Crystals that contain titanium: calculated Fermi velocity and density of states near the Fermi level

Listed below are 16 crystals that contain titanium, each with its Fermi velocity and density of states near the Fermi level as calculated with LAK in VASP 6.6.1. The structures used here had been relaxed beforehand with PBEsol.

```
crystal  structure  mean Fermi velocity (×10⁵ m/s)  DOS within 0.2 eV of the Fermi level (states/eV per atom)
HfTiGe2       Cmmm                           4.469                                                       0.39
NaTiSe2       R-3m                           2.445                                                       0.33
TiAl3       I4/mmm                           5.232                                                       0.39
TiTaMo2       Pmmm                           4.993                                                       1.05
Ti2CO         R-3m                           4.975                                                       0.40
Ti2In       I4/mmm                           2.814                                                       0.98
TiNbSiC        R3m                           4.742                                                       0.53
NaTiO2        R-3m                           3.070                                                       0.51
Ti2Cd       I4/mmm                           3.043                                                       0.49
TiIn        P4/mmm                           4.436                                                       0.65
TiAu     CsCl type                           4.080                                                       0.68
TiAu2       I4/mmm                           3.309                                                       0.43
TiNbGe2       Cmmm                           4.810                                                       0.42
TiSnN2        R-3m                           2.920                                                       0.15
TiTaW2        Pmmm                           4.959                                                       1.08
TiTaRe2       Pmmm                           6.173                                                       0.46
```

The density of states near the Fermi level ranges from 0.15 states/eV per atom for TiSnN2 to 1.08 states/eV per atom for TiTaW2. Within this set, knowing the density of states near the Fermi level gives no clear indication of the Fermi velocity. For the 3 crystals that contain tantalum, the density of states near the Fermi level averages 0.86 states/eV per atom, whereas the other crystals average 0.49 states/eV per atom.